## Elastic constant C13 and longitudinal speed of sound for a set of crystals of three elements

The elastic constant C13 and longitudinal speed of sound given here for 17 crystals of three elements came from PET-OMat-S calculations run in UPET 0.3.1.

| crystal | structure | C13 (GPa) | longitudinal speed of sound (km/s) |
|---|---|---|---|
| Hf3Sn3N8 | R-3m | 108 | 5.719 |
| ScIn3C3 | P6_3/mmc | 47 | 5.435 |
| Cd6TeSe5 | P3m1 | 29 | 3.394 |
| Y2GaN3 | I4/mmm | 98 | 6.795 |
| SrMnPb2 | I4/mmm | 19 | 2.439 |
| NiAgRu2 | I4/mmm | 171 | 5.104 |
| CaMgSn2 | P4/mmm | 27 | 3.604 |
| Si4Ge5Pb | R3m | 41 | 4.663 |
| VGeO4 | I4_1md | 157 | 8.528 |
| NbSiC2 | P-4m2 | 149 | 7.091 |
| Al3AuRu2 | P4/mmm | 92 | 5.518 |
| Sc3Ga5N8 | P3m1 | 94 | 7.051 |
| Mn3SO6 | R3 | 71 | 6.720 |
| Ti2AlCu | I4/mmm | 109 | 5.797 |
| K6SeS2 | I4/mmm | 10 | 3.771 |
| Zr3Mo2N5 | R-3m | 189 | 6.808 |
| TiTa4N5 | P-6m2 | 144 | 6.776 |

The highest longitudinal speed of sound in the table belonged to VGeO4 (8.528 km/s), the lowest to SrMnPb2 (2.439 km/s). In most pairs of crystals, the one with the higher elastic constant C13 also had the higher longitudinal speed of sound. An example that did not follow was NiAgRu2 against Sc3Ga5N8. The elastic constant C13 was 171 GPa for NiAgRu2 and 94 GPa for Sc3Ga5N8, yet the longitudinal speed of sound of NiAgRu2 (5.104 km/s) was lower than that of Sc3Ga5N8 (7.051 km/s). The mean longitudinal speed of sound was 6.630 km/s for the 5 crystals that contain nitrogen and 5.172 km/s for the rest.